Table: density of states near the Fermi level, mean nearest-neighbour distance and work function of films with (110) faces that contain selenium

Below are 11 films with (110) faces that contain selenium with their density of states near the Fermi level, mean nearest-neighbour distance and work function. All values were calculated with PBE in Quantum ESPRESSO 7.5.

```
crystal,crystal structure,film,DOS within 0.2 eV of the Fermi level (states/eV per atom),mean nearest-neighbour distance (Å),work function (eV)
Sc3TeSe2(110),–,"12 Å, Te at the surface",0.595,2.69,3.51
GaInSe2(110),P4/mmm,5.8 Å,0.403,2.76,4.45
Na2SeO(110),P4/mmm,6.2 Å,0.973,2.52,4.32
Si4SeO7(110),–,"12 Å, Se at the surface",0.094,1.66,3.44
PdSe2(110),Pa-3,6.6 Å,0.616,2.43,4.98
ScSe(110),–,"12 Å, Se at the surface",0.584,2.67,3.14
LuSe(110),rock salt,4.0 Å,1.018,2.69,3.18
Cr3Se4(110),C2/m,10.5 Å,0.371,2.49,4.89
Sc3Se2S(110),–,"12 Å, S at the surface",0.586,2.62,2.94
Sc3PSe2(110),–,"12 Å, P at the surface",0.607,2.64,3.72
TeSe(110),P4/mmm,11.6 Å,0.557,2.90,4.93
```

The work function ranges from 2.94 eV for Sc3Se2S(110) up to 4.98 eV for PdSe2(110). As far as this table goes, knowing the work function of a crystal tells you little about its density of states near the Fermi level. The 4 crystals that contain scandium have a mean work function of 3.33 eV, compared with 4.31 eV for the rest.